This table covers 9 crystals of space group P6_3/mmc. It shows Poisson's ratio and elastic constant C11. Each value is a rev-vdW-DF2 result from CP2K 2026.2.

| crystal | Poisson's ratio | C11 (GPa) |
|---|---|---|
| InSe | 0.2803 | 60.7 |
| InS | 0.2775 | 71.1 |
| InTe | 0.2666 | 50.0 |
| MoS2 | 0.2217 | 221.8 |
| WTe2 | 0.2196 | 130.1 |
| WS2 | 0.2162 | 248.6 |
| WSe2 | 0.2108 | 187.8 |
| MoTe2 | 0.2089 | 120.7 |
| C | 0.0680 | 1160.3 |

Compare the two ends. C shows the highest elastic constant C11, 1160.3 GPa. InTe shows the lowest elastic constant C11, 50.0 GPa. Look at Poisson's ratio and elastic constant C11 side by side. A higher Poisson's ratio usually comes with a lower elastic constant C11. One exception is MoS2 compared with MoTe2. The Poisson's ratio of MoS2 is higher (0.2217 against 0.2089). Its elastic constant C11, 221.8 GPa, is still higher than the 120.7 GPa of MoTe2.